**Calculated mean nearest-neighbour distance and surface energy across films with (10-10) faces that contain nitrogen**

The table lists 9 films with (10-10) faces that contain nitrogen. For each one it gives the mean nearest-neighbour distance and surface energy. All values were calculated with PET-OMat-S in UPET.

| crystal | crystal structure | film | mean nearest-neighbour distance (Å) | surface energy (J/m²) |
|---|---|---|---|---|
| HfN(10-10) | NiAs type | 13.6 Å | 2.2381 | 1.538 |
| Zr2HfN3(10-10) | P-3m1 | 11.0 Å | 2.1792 | 2.270 |
| TiTaN2(10-10) | P-3m1 | 7.6 Å | 2.1112 | 1.566 |
| Zr2CN(10-10) | R-3m | 5.7 Å | 2.1094 | 2.900 |
| Hf3CN2(10-10) | P-3m1 | 5.6 Å | 2.0803 | 2.535 |
| CrMo3N4(10-10) | P-3m1 | 4.9 Å | 2.0504 | 1.380 |
| Sc2AlN3(10-10) | P-3m1 | 10.7 Å | 2.0387 | 2.763 |
| ZrTiN2(10-10) | R-3m | 5.4 Å | 2.0063 | 2.427 |
| MgSiN2(10-10) | R-3m | 4.9 Å | 1.7649 | 1.840 |

HfN(10-10) has the largest mean nearest-neighbour distance in the table, at 2.2381 Å. MgSiN2(10-10) has the smallest, at 1.7649 Å. The mean nearest-neighbour distance and the surface energy show no clear link in this table. Similar mean nearest-neighbour distance does not mean similar surface energy. CrMo3N4(10-10) and Sc2AlN3(10-10) show this, with a mean nearest-neighbour distance of 2.0504 Å and 2.0387 Å but a surface energy of 1.380 J/m² and 2.763 J/m².